Results for crystals with the fcc structure: Debye temperature, lattice parameter a and elastic constant C11

We computed the Debye temperature, lattice parameter a and elastic constant C11 of 11 crystals with the fcc structure at the MACE-MPA-0 level in MACE, and the table gathers the values.

| crystal | elastic Debye temperature (K) | a (Å) | C11 (GPa) |
|---|---|---|---|
| Co | 512.98 | 3.5197 | 292.7 |
| Ru | 579.16 | 3.8291 | 524.3 |
| Rh | 482.43 | 3.8394 | 441.1 |
| Ir | 436.86 | 3.8567 | 706.2 |
| Pt | 207.88 | 3.9766 | 292.8 |
| Al | 418.69 | 4.0388 | 115.0 |
| Au | 133.81 | 4.1666 | 150.9 |
| Hf | 180.40 | 4.4638 | 133.3 |
| Mg | 338.04 | 4.5083 | 45.5 |
| Sc | 334.64 | 4.6241 | 65.4 |
| La | 161.04 | 5.2806 | 36.6 |

Crystals with a larger lattice parameter a mostly show a lower Debye temperature, although not every pair need follow this. One departure concerns Sc and Au. With 4.6241 Å, Sc has a larger lattice parameter a than Au with 4.1666 Å, but its Debye temperature is higher: 334.64 K compared with 133.81 K. Another case runs against the tendency as well. Although the lattice parameter a of Mg (4.5083 Å) is larger than that of Pt (3.9766 Å), the Debye temperature of Mg is higher than that of Pt, with 338.04 K against 207.88 K. Pt and Al have almost the same lattice parameter a (3.9766 Å and 4.0388 Å) but a clearly different Debye temperature: 207.88 K against 418.69 K.